# Calculated c-axis product of resistivity and mean free path, mean nearest-neighbour distance, density and Drude plasma energy for crystals that contain sulfur

This table contains 8 crystals that contain sulfur with their c-axis product of resistivity and mean free path, mean nearest-neighbour distance, density and Drude plasma energy, calculated with PBEsol in the unnamed code.

```
crystal  structure  c-axis product of resistivity and mean free path (×10⁻¹⁶ Ω m²)  mean nearest-neighbour distance (Å)  density (g/cm³)  Drude plasma energy (eV)
Sc2GeS        R-3m                                                            40.6                               2.6419             4.33                      2.98
Sc3Sb2S      P-3m1                                                            49.7                               2.7553             5.22                      3.29
NaTiS2        R-3m                                                           163.8                               2.5389             3.20                      3.43
TiAgS2       P-3m1                                                            42.8                               2.5119             5.47                      3.68
Sc2AsS        R-3m                                                            13.2                               2.6338             4.43                      4.96
GeS        WC type                                                            12.9                               2.6886             4.59                      5.21
CuS      NiAs type                                                             5.1                               2.4278             5.59                      5.79
ZrS         P4/nmm                                                            20.3                               2.5916             5.92                      6.33
```

Among the crystals listed, Drude plasma energy is highest for ZrS and lowest for Sc2GeS, with 6.33 eV and 2.98 eV respectively. The data show a general tendency for Drude plasma energy to increase as density increases. The tendency does not hold for Sc3Sb2S compared with Sc2AsS. Although Sc3Sb2S has the higher density (5.22 g/cm³, against 4.43 g/cm³ for Sc2AsS), its Drude plasma energy of 3.29 eV is lower than the 4.96 eV of Sc2AsS. For the 3 entries that contain scandium, the mean Drude plasma energy is 3.74 eV. It is 4.89 eV for all other entries.